## Table of volume per atom, formation energy and net spin moment per atom for crystals that contain europium

Listed below are 11 crystals that contain europium. Their volume per atom, formation energy and net spin moment per atom were calculated in the unnamed plane-wave code with PBEsol. Mean atomic mass: from the formula, not from the calculations.

```
crystal       structure  volume per atom (Å³)  formation energy (eV/atom)  net moment per atom (μB)  mean atomic mass (u)
Eu6InCd           P-6m2                  31.1                       -0.24                      5.55                 142.4
Eu6InAg           P-6m2                  30.5                       -0.20                      5.63                 141.8
Eu2HgTe2Se       I4/mmm                  30.2                       -1.16                      2.23                 139.8
Eu6ZnIn           P-6m2                  30.0                       -0.19                      5.54                 136.5
EuPb3            P4/mmm                  28.6                       -0.46                      0.00                 193.4
Eu4As2O          I4/mmm                  24.2                       -1.72                      4.00                 110.5
EuCd2As2          P-3m1                  23.9                       -0.64                      1.40                 105.3
Eu2Al5GaPt2        Amm2                  19.4                       -0.79                      1.37                  89.9
EuO           rock salt                  15.3                       -2.94                      3.45                  84.0
La3Eu3Ga2O10       Fmm2                  14.1                       -2.74                      1.11                  65.1
EuGaO3             C2/m                  13.7                       -2.44                      1.20                  53.9
```

Eu6InAg tops the table in net spin moment per atom with 5.63 μB, and EuPb3 comes last with 0.00 μB. Volume per atom and net spin moment per atom tend to rise together in this table. Against the trend, EuPb3 has a larger volume per atom than EuO, 28.6 Å³ against 15.3 Å³, while its net spin moment per atom of 0.00 μB is smaller than the 3.45 μB of EuO. The 3 crystals that contain indium have a mean net spin moment per atom of 5.57 μB, the others 1.84 μB. For Eu6InAg and Eu2HgTe2Se, volume per atom is nearly equal at 30.5 Å³ and 30.2 Å³, yet net spin moment per atom is 5.63 μB and 2.23 μB. Whether each of these crystals can be made is not shown by such calculations, and some are known only on paper.